A table of crystals that contain germanium with their volume per atom and density

For 6 crystals that contain germanium, the table gives the volume per atom and density. These are calculated values, obtained with r2SCAN in VASP 6.6.1. The mean atomic mass column is read off the formula of each crystal and was not calculated.

```
crystal            mean atomic mass (u)  volume per atom (Å³)  density (g/cm³)
GePb3Se4 (P4/mmm)                 126.3                 27.72             7.56
CuAgHgGeSe4 (I-4)                  95.1                 24.84             6.36
LaAlGe (I4_1md)                    79.5                 23.51             5.62
Ge2BiSb3S8 (C222)                  69.7                 23.44             4.94
MgGeP2 (P3m1)                      39.7                 22.47             2.93
Si3Ge (R-3)                        39.2                 18.77             3.47
```

The volume per atom ranges from 18.77 Å³ for Si3Ge up to 27.72 Å³ for GePb3Se4. Here the mean atomic mass and the volume per atom put the crystals in the same order, from the first crystal to the last.